The table below lists the density and lattice parameter a of 12 crystals of the Cu3Au type. All values were calculated with PBE+SOC in VASP.

| crystal | density (g/cm³) | a (Å) |
|---|---|---|
| TiRh3 | 10.416 | 3.845 |
| Al3Ni | 4.074 | 3.847 |
| InCu3 | 8.783 | 3.865 |
| NbRh3 | 11.280 | 3.896 |
| HfRh3 | 13.249 | 3.938 |
| AgMo3 | 10.328 | 3.992 |
| AgW3 | 17.083 | 4.002 |
| Ta3Ag | 15.018 | 4.159 |
| InAu3 | 15.581 | 4.221 |
| InAg3 | 9.601 | 4.233 |
| Al3In | 4.232 | 4.251 |
| LaSn3 | 7.366 | 4.814 |

The density does not follow the lattice parameter a in any clear way across the crystals listed. Consider InCu3 3.865 Å, InAg3 4.233 Å, InAu3 4.221 Å. One element moves down its group while the rest stay the same, yet the lattice parameter a goes up at some steps and down at others. The lattice parameter a hardly differs between InAg3 and Al3In, at 4.233 Å and 4.251 Å. Their densities, 9.601 g/cm³ and 4.232 g/cm³, differ clearly. A mean lattice parameter a of 3.893 Å is found for the 3 crystals that contain rhodium, against 4.154 Å for all other crystals in the table.